**Comparing formation energies across crystals that contain hafnium**

In this section we compare 16 crystals that contain hafnium. With PBEsol in GPAW, we calculate their formation energies, which the table lists. The mean atomic mass does not come from the calculations. It follows directly from the chemical formula.

| crystal | mean atomic mass (u) | formation energy (eV/atom) |
|---|---|---|
| Hf2SiSnO8 (I-4m2) | 52.65 | -2.776 |
| HfWO5 (C2/m) | 63.19 | -2.711 |
| ZrHf2TiN4 (I-4m2) | 69.01 | -1.886 |
| Hf3Ti2NbN6 (Amm2) | 67.35 | -1.764 |
| HfTi2CN2 (C2/m) | 52.37 | -1.584 |
| HfSeS (Cm) | 96.51 | -1.455 |
| Zr2HfC3 (Immm) | 66.16 | -0.964 |
| HfTi2TaSi4 (Pm) | 70.94 | -0.770 |
| HfMoSi (Pnma) | 100.84 | -0.746 |
| HfCo6Si6 (P6/mmm) | 53.89 | -0.662 |
| Hf2TiNiSi4 (Pm) | 71.98 | -0.595 |
| HfTaSi4 (P2_1/m) | 78.63 | -0.492 |
| HfTa3Se8 (I-42m) | 112.76 | -0.482 |
| HfTaC2 (P-6m2) | 95.87 | -0.236 |
| Hf6Ga2W (P-62m) | 154.91 | -0.196 |
| Li4Hf2TaV (Pmm2) | 77.08 | 0.411 |

Most crystals follow one pattern here: the higher the formation energy, the higher the mean atomic mass. The trend breaks for HfCo6Si6 and ZrHf2TiN4. Although the formation energy of HfCo6Si6 is higher (-0.662 eV/atom, compared with -1.886 eV/atom for ZrHf2TiN4), the mean atomic mass of HfCo6Si6 is lower (53.89 u, compared with 69.01 u). Of all the crystals here, Li4Hf2TaV shows the highest formation energy, at 0.411 eV/atom, while Hf2SiSnO8 shows the lowest formation energy, at -2.776 eV/atom.